Table of density and mean nearest-neighbour distance for crystals of space group P4/mmm

In this exercise we look at 10 crystals of space group P4/mmm. Their density and mean nearest-neighbour distance were calculated with PBEsol, using VASP 6.6.1, and are listed in the table. The mean atomic mass follows from the chemical formula alone and did not need any calculation.

\begin{tabular}{lrrr}
\hline
crystal & density (g/cm³) & mean atomic mass (u) & mean nearest-neighbour distance (Å) \\
\hline
NiAgPdSn & 10.691 & 98 & 2.6875 \\
NaMg4As2P & 2.704 & 38 & 2.7390 \\
Ni2Cu2N & 8.268 & 52 & 2.0083 \\
La2HfMnO6 & 8.018 & 61 & 2.0975 \\
HfCdSeO2 & 7.570 & 80 & 2.3157 \\
MnFe & 9.125 & 55 & 2.4225 \\
ZnAlPd6 & 10.653 & 91 & 2.7115 \\
AlInPt5 & 16.521 & 160 & 2.5853 \\
Mn6AlGa & 7.852 & 53 & 2.4457 \\
InBiH6 & 4.288 & 41 & 1.9553 \\
\hline
\end{tabular}

In most cases, a crystal with a higher mean atomic mass also has a higher density. The tendency does not hold for HfCdSeO2 and Ni2Cu2N: HfCdSeO2 has the higher mean atomic mass, 80 u against 52 u, but a lower density, 7.570 g/cm³ against 8.268 g/cm³.

Why is HfCdSeO2 the less dense crystal when its atoms are heavier than those of Ni2Cu2N? The volume per atom decides it. It is 17.631 Å³ for HfCdSeO2 and 10.383 Å³ for Ni2Cu2N, and since density is mean atomic mass over volume per atom, the larger volume wins. AlInPt5 has the highest density in the table, 16.521 g/cm³, and NaMg4As2P the lowest, 2.704 g/cm³. Averaged over the 3 crystals that contain aluminium, the density is 11.675 g/cm³, compared with 7.238 g/cm³ for the rest.